Calculations with PBE in VASP gave the mean nearest-neighbour distance and band gap of 8 crystals of space group Cm that contain fluorine, which are collected in the table. The mean atomic mass requires no calculation of the kind described here. It is fixed by the formula.

| crystal | mean nearest-neighbour distance (Å) | mean atomic mass (u) | band gap (eV) |
|---|---|---|---|
| Ba2Ti2N3F3 | 2.1166 | 46.9 | 0.00 |
| Al4As3F3 | 2.0724 | 39.0 | 1.90 |
| Mg2Zn2H5F3 | 1.8417 | 20.1 | 2.37 |
| BaMgI2F2 | 2.4390 | 75.6 | 2.71 |
| InTlBi2F8 | 2.2992 | 74.1 | 3.32 |
| BaMgBr2F2 | 2.3427 | 59.9 | 4.16 |
| Mg2Zn2HF7 | 1.9217 | 26.1 | 4.65 |
| BaMgCl2F2 | 2.2809 | 45.1 | 5.26 |

The mean nearest-neighbour distance ranges from 1.8417 Å for Mg2Zn2H5F3 to 2.4390 Å for BaMgI2F2. As a tendency, the crystals whose mean atomic mass is higher also show a larger mean nearest-neighbour distance. Ba2Ti2N3F3 and BaMgCl2F2 do not follow the tendency. The mean atomic mass is 46.9 u for Ba2Ti2N3F3 and 45.1 u for BaMgCl2F2, so higher for Ba2Ti2N3F3, while the mean nearest-neighbour distance of Ba2Ti2N3F3 (2.1166 Å) is smaller than that of BaMgCl2F2 (2.2809 Å). Along BaMgCl2F2 2.2809 Å, BaMgBr2F2 2.3427 Å, BaMgI2F2 2.4390 Å, where a single element moves down its group, the mean nearest-neighbour distance increases from each member to the next.